Crystals of two elements compared by minimum direct gap and mean nearest-neighbour distance

We calculated the minimum direct gap and mean nearest-neighbour distance of 14 crystals of two elements with r2SCAN+rVV10 in VASP, and the table summarizes the results.

```
crystal               minimum direct gap (eV)  mean nearest-neighbour distance (Å)
Tl2Te5 (I4/m)                             0.3                                2.926
FeSi (P2_13)                              0.3                                2.254
Sb2Te3 (P-3m1)                            0.4                                3.034
HfS2 (P4_2/nmc)                           1.1                                2.507
In2O3 (R-3c)                              1.8                                2.128
ZnSe (zinc blende)                        1.9                                2.445
WS2 (R3m)                                 2.0                                2.405
SiP (R3m)                                 2.2                                2.259
K2Te (antifluorite)                       2.6                                3.520
Na2Te (antifluorite)                      2.6                                3.141
MgTe (R-3m)                               2.7                                2.786
MgS (zinc blende)                         4.1                                2.442
CaO (rock salt)                           4.5                                2.397
Y2O3 (R-3c)                               5.1                                2.231
```

In this table there is no clear relation between the minimum direct gap and the mean nearest-neighbour distance. The mean minimum direct gap is 3.8 eV for the 3 crystals that contain oxygen and 1.8 eV for all others.